### Sheets that contain bromine and their minimum direct gap and ionisation energy

Below are 13 sheets that contain bromine. For each, the minimum direct gap and ionisation energy are given. The values come from HSE06@PBE calculations in GPAW. The atomic positions and cells were relaxed with PBE+D3(BJ) before this step.

| crystal | form | minimum direct gap (eV) | ionisation energy (eV) |
|---|---|---|---|
| NbIBrO | single layer | 1.897 | 5.83 |
| AuBr | 2 layers | 2.585 | 5.76 |
| GaAgBr4 | single layer | 2.617 | 7.03 |
| NaLiNb2Br12 | single layer | 2.868 | 7.45 |
| SbBr3 | 2 layers | 3.126 | 7.07 |
| InBrO | 2 layers | 3.272 | 7.96 |
| HfBrN | single layer | 3.364 | 6.81 |
| Bi2BrClO2 | 2 layers | 3.395 | 7.93 |
| ZnCdBr4 | single layer | 4.483 | 7.85 |
| MgZnBr4 | 3 layers | 4.706 | 7.94 |
| AlBr3 | 3 layers | 4.990 | 7.72 |
| CaHBr | 2 layers | 5.529 | 7.53 |
| MgBr2 | 2 layers | 5.866 | 8.12 |

The minimum direct gap ranges from 1.897 eV for NbIBrO to 5.866 eV for MgBr2. As a rule, the ionisation energy is higher where the minimum direct gap is larger. The rule is not strict.

An exception: CaHBr has a larger minimum direct gap than InBrO (5.529 eV against 3.272 eV). Its ionisation energy is lower all the same (7.53 eV against 7.96 eV). Of the crystals listed, 3 contain oxygen. Mean minimum direct gap: 2.855 eV. Mean for the remainder: 4.013 eV. The minimum direct gap is almost equal for AuBr (2.585 eV) and GaAgBr4 (2.617 eV). The ionisation energy is not: 5.76 eV against 7.03 eV.